## Computed shear modulus, longitudinal speed of sound and Poisson's ratio, crystals of space group Pmmm

Calculations with MACE-MPA-0+D3(BJ) in MACE gave the shear modulus, longitudinal speed of sound and Poisson's ratio shown below for 8 crystals of space group Pmmm. The mean atomic mass is not a calculated result. It follows from the chemical formula.

| crystal | mean atomic mass (u) | shear modulus (GPa) | longitudinal speed of sound (km/s) | Poisson's ratio |
|---|---|---|---|---|
| Cs2Sn2I3Br3 | 112 | 9.2 | 2.7 | 0.2961 |
| CsRbO2 | 63 | 6.4 | 2.8 | 0.3779 |
| BaSrHfTiO6 | 55 | 102.3 | 6.7 | 0.2519 |
| SiGeSn2O8 | 39 | 117.2 | 7.8 | 0.2717 |
| Sc2AlInN4 | 36 | 136.8 | 8.5 | 0.2378 |
| ScAl2InN4 | 34 | 142.0 | 9.0 | 0.2575 |
| Si2GeSnO8 | 31 | 137.1 | 8.7 | 0.2560 |
| TiSiO4 | 23 | 146.8 | 10.2 | 0.2478 |

Of all entries, TiSiO4 has the highest shear modulus (146.8 GPa). The lowest belongs to CsRbO2 (6.4 GPa). Crystals with a higher shear modulus mostly have a higher longitudinal speed of sound as well.

Compare Cs2Sn2I3Br3 and CsRbO2. The shear modulus is 9.2 GPa for Cs2Sn2I3Br3 and 6.4 GPa for CsRbO2, and the longitudinal speed of sound is 2.7 km/s for Cs2Sn2I3Br3 and 2.8 km/s for CsRbO2. The crystal with the higher shear modulus thus has the lower longitudinal speed of sound, against the tendency. The 3 crystals that contain silicon have a mean shear modulus of 133.7 GPa. The others average 79.3 GPa.